Crystals of three elements, formation energy, mean nearest-neighbour distance and density of states near the Fermi level

The data set covers 11 crystals of three elements. For each of them the table gives the formation energy, mean nearest-neighbour distance and density of states near the Fermi level, calculated with PBEsol in VASP.

| crystal | formation energy (eV/atom) | mean nearest-neighbour distance (Å) | DOS within 0.2 eV of the Fermi level (states/eV per atom) |
|---|---|---|---|
| BaFeO3 (cubic perovskite) | -2.0501 | 2.11 | 0.23 |
| Hf2TiN3 (Immm) | -1.9556 | 2.19 | 0.37 |
| HfV2N3 (P-3m1) | -1.3978 | 2.09 | 0.70 |
| ZnCoO2 (R-3m) | -0.9760 | 2.11 | 0.66 |
| ThAu2Si2 (I4/mmm) | -0.6302 | 2.59 | 0.33 |
| InPtSn (half-Heusler) | -0.5151 | 2.77 | 0.31 |
| Sc3ZnC (Pm-3m) | -0.4335 | 2.42 | 1.45 |
| TaSiGe (I4mm) | -0.3688 | 2.71 | 0.28 |
| ScZn2Ge2 (I4/mmm) | -0.2358 | 2.60 | 0.33 |
| InNiSb2 (P-4m2) | 0.0875 | 2.54 | 0.45 |
| AgPt2Ru (P3m1) | 0.1731 | 2.69 | 1.14 |

On the whole, a higher formation energy goes with a larger mean nearest-neighbour distance in this table. Against this tendency, the mean nearest-neighbour distance of InNiSb2 (2.54 Å) is smaller than that of InPtSn (2.77 Å), although InNiSb2 has a higher formation energy (0.0875 eV/atom against -0.5151 eV/atom). I find the largest mean nearest-neighbour distance for InPtSn (2.77 Å) and the smallest mean nearest-neighbour distance for HfV2N3 (2.09 Å).